For 12 crystals of space group R-3m, the elastic constant C12 and shear modulus below were computed with EAM using LAMMPS 22 Jul 2025.

```
crystal    C12 (GPa)  shear modulus (GPa)
Al4Cu          72.06                 31.7
CuAg           88.96                 34.3
NiAg          100.65                 37.0
CoAg3          92.74                 42.0
Fe2Pd3        135.02                 52.1
NiAgPt2       179.75                 54.0
Ni3Pd         113.21                 59.6
CoCu          102.71                 61.0
Co2Ni2Pt      135.32                 61.7
Zr2FeNi3      115.20                 73.2
Co3AgW2       168.05                 79.2
ZrTaW2Mo4     173.31                105.2
```

The shear modulus is highest for ZrTaW2Mo4, at 105.2 GPa, and lowest for Al4Cu, at 31.7 GPa. The shear modulus mostly rises with the elastic constant C12: a higher elastic constant C12 tends to come with a higher shear modulus. NiAgPt2 goes against this: its elastic constant C12 is higher than that of Zr2FeNi3 (179.75 GPa against 115.20 GPa), yet its shear modulus is lower (54.0 GPa against 73.2 GPa). The 3 crystals that contain copper have a mean shear modulus of 42.3 GPa, the others one of 62.7 GPa.